The table below lists the Poisson's ratio, volume per atom and transverse speed of sound of 8 crystals of space group I4/mmm, all calculated with MACE-MPA-0 in MACE.

| crystal | Poisson's ratio | volume per atom (Å³) | transverse speed of sound (km/s) |
|---|---|---|---|
| Rb2PtH4 | 0.328 | 21.04 | 1.364 |
| Ta3Cu4 | 0.367 | 14.72 | 1.915 |
| HfV2Co2 | 0.385 | 14.36 | 1.963 |
| Ba2La2CuO6 | 0.300 | 17.32 | 2.637 |
| Co4Pd | 0.292 | 11.91 | 3.122 |
| Sr2AlO4 | 0.280 | 13.38 | 3.322 |
| NbAl5Ni2 | 0.243 | 13.84 | 4.237 |
| Al2Ru | 0.233 | 13.79 | 4.271 |

On the whole, the transverse speed of sound falls as the volume per atom rises: where the volume per atom is larger, the transverse speed of sound is usually lower. Contrary to this tendency, NbAl5Ni2 has a larger volume per atom than Co4Pd (13.84 Å³ against 11.91 Å³), while its transverse speed of sound is higher (4.237 km/s against 3.122 km/s). As for the volume per atom, the two ends of the range are marked by Rb2PtH4 with 21.04 Å³ and by Co4Pd with 11.91 Å³.